### Minimum direct gaps of crystals of space group I-42m from calculation

For 9 crystals of space group I-42m, the following table gives the minimum direct gaps. These values come from calculations with G0W0@PBE, carried out in VASP 6.6.1. Before these calculations, the crystal structures had been relaxed with a different method, namely PBEsol. The column for mean atomic mass stands apart from the rest, because it is determined by the formula rather than obtained from the calculations.

| crystal | minimum direct gap (eV) | mean atomic mass (u) |
|---|---|---|
| ZnAg2SnS4 | 0.72 | 66.01 |
| InCd2AgSe4 | 0.83 | 95.42 |
| ZrHf2TiSe8 | 1.08 | 93.99 |
| Si7Ge | 1.15 | 33.65 |
| Al4AsP3 | 2.25 | 34.47 |
| YScAl2O6 | 5.10 | 28.38 |
| Zr2HfTiO8 | 5.43 | 44.73 |
| CaLi2GeO4 | 6.71 | 23.82 |
| CaLi2SiO4 | 8.37 | 18.25 |

CaLi2SiO4 stands out with a minimum direct gap of 8.37 eV, the largest in the table, while the minimum direct gap of ZnAg2SnS4, at 0.72 eV, is the smallest. Crystals with a higher mean atomic mass tend to have a smaller minimum direct gap, although this is a tendency rather than a strict rule. Zr2HfTiO8 and Si7Ge run against this tendency. Zr2HfTiO8 has the higher mean atomic mass (44.73 u against 33.65 u), while its minimum direct gap of 5.43 eV is larger than the 1.15 eV of Si7Ge. A mean minimum direct gap of 6.40 eV is found for the 4 crystals that contain oxygen, against 1.21 eV for all the rest.